Calculated change in volume per atom and distance to the site's neighbours of point defects in crystals that contain strontium

The table lists change in volume per atom and distance to the site's neighbours for 11 point defects in crystals that contain strontium, calculated with SevenNet-0 in SevenNet.

| crystal | crystal structure | defect | change in volume (%) | mean distance to neighbours (Å) |
|---|---|---|---|---|
| SrCaSb | I4/mmm | Sn-doped, cell of 30 atoms | 0.259 | 3.41 |
| SrHfO3 | I4/mcm | F-doped, cell of 30 atoms | 1.249 | 2.25 |
| Sr4TaAlO8 | C2/m | 6.25% N | 0.691 | 1.93 |
| Sr6GaN5 | P6_3/mcm | C-doped, cell of 24 atoms | 0.711 | 1.94 |
| Sr3P4 | Fdd2 | Se-doped, cell of 28 atoms | 1.016 | 2.70 |
| SrCu2Sb2 | P4/nmm | 12.5% Au | 2.233 | 2.87 |
| SrWO4 | I4_1/a | N-doped, cell of 24 atoms | 1.000 | 1.80 |
| SrLaCuO4 | I4mm | 12.5% N | 0.821 | 2.17 |
| SrCa2MgPb2 | Pmn2_1 | 12.5% Ga | -1.749 | 3.09 |
| SrHfTiPbO6 | I-4 | Ni-doped, cell of 40 atoms | -0.187 | 2.05 |
| Sr3CrN3 | P6_3/m | Co-doped, cell of 28 atoms | -0.894 | 1.81 |

No clear link between distance to the site's neighbours and change in volume per atom appears here.